The table below gives the band gap, Poisson's ratio and shear modulus of 14 crystals of space group C2/m, calculated with PBEsol in the unnamed code.

\begin{tabular}{lrrr}
\hline
crystal & band gap (eV) & Poisson's ratio & shear modulus (GPa) \\
\hline
TaAlO4 & 4.13 & 0.3139 & 82 \\
CoRuSi4 & 0.00 & 0.3460 & 66 \\
MgZn2C3N6 & 2.34 & 0.3808 & 30 \\
Mg2Nb2O7 & 3.40 & 0.3601 & 33 \\
ZrHfTi4N6 & 0.00 & 0.2360 & 182 \\
W3Mo5N8 & 0.00 & 0.2399 & 247 \\
Cr5W2 & 0.00 & 0.3002 & 132 \\
ScInN2 & 1.44 & 0.2532 & 115 \\
CaMgCdO3 & 1.70 & 0.3587 & 33 \\
Ti6C5 & 0.00 & 0.1885 & 173 \\
La2YCu3O6 & 2.44 & 0.3835 & 29 \\
CdPbS2 & 0.53 & 0.3140 & 29 \\
ZrTa4C5 & 0.00 & 0.2163 & 225 \\
MgZn4O5 & 1.37 & 0.3142 & 76 \\
\hline
\end{tabular}

- A mean band gap of 2.61 eV is found for the 5 crystals that contain oxygen, and one of 0.48 eV for those that do not.
- As a rule, though not without exceptions, the crystals with a larger band gap are also those with a higher Poisson's ratio.
- An exception is ScInN2 compared with CoRuSi4: although the band gap of ScInN2 is larger (1.44 eV against 0.00 eV), its Poisson's ratio is lower (0.2532 against 0.3460).